# Maximum atomic spin moment and work function for a set of films with (001) faces

Below are the maximum atomic spin moment and work function of 16 films with (001) faces. They come from PBE calculations in SIESTA 5.4.2. The crystal structures were relaxed with PBEsol beforehand.

| crystal | crystal structure | film | max. spin moment of an atom (μB) | work function (eV) |
|---|---|---|---|---|
| Na2LiNi3O6(001) | P-1 | 18.6 Å | 0.816 | 3.263 |
| VO2(001) | rutile | 7.0 Å | 0.958 | 4.518 |
| CoCu3(001) | Cmcm | 3.5 Å | 1.697 | 4.580 |
| Co3Cu2(001) | C2/m | 7.9 Å | 1.708 | 4.064 |
| FeMoSi2(001) | P2_1 | 4.7 Å | 1.861 | 3.725 |
| MgMnGe(001) | P4/nmm | 12.9 Å | 2.100 | 3.020 |
| MgMn2GaGe2(001) | – | 13 Å, Ga at the surface | 2.236 | 4.628 |
| MnFe2(001) | Fmmm | 5.9 Å | 2.275 | 4.590 |
| Fe2Ni3(001) | – | 9 Å, Fe at the surface | 2.824 | 4.388 |
| FeCo(001) | Imma | 4.0 Å | 2.832 | 4.578 |
| MnFe2Ni3(001) | P2/m | 18.2 Å | 2.898 | 4.597 |
| MnAl2ReSn2(001) | P-4m2 | 6.1 Å | 3.103 | 4.358 |
| MnGe(001) | P2_13 | 9.4 Å | 3.145 | 4.158 |
| MnCoSi(001) | Pnma | 13.6 Å | 3.641 | 3.934 |
| CrSb2(001) | Pnnm | 7.9 Å | 3.912 | 4.145 |
| MnSe(001) | rock salt | 13.1 Å | 4.460 | 3.919 |

The maximum atomic spin moment ranges from 0.816 μB for Na2LiNi3O6(001) to 4.460 μB for MnSe(001). No clear trend connects the work function with the maximum atomic spin moment in this set. On average, the maximum atomic spin moment is 2.982 μB for the 8 crystals that contain manganese. For the rest, it is 2.076 μB.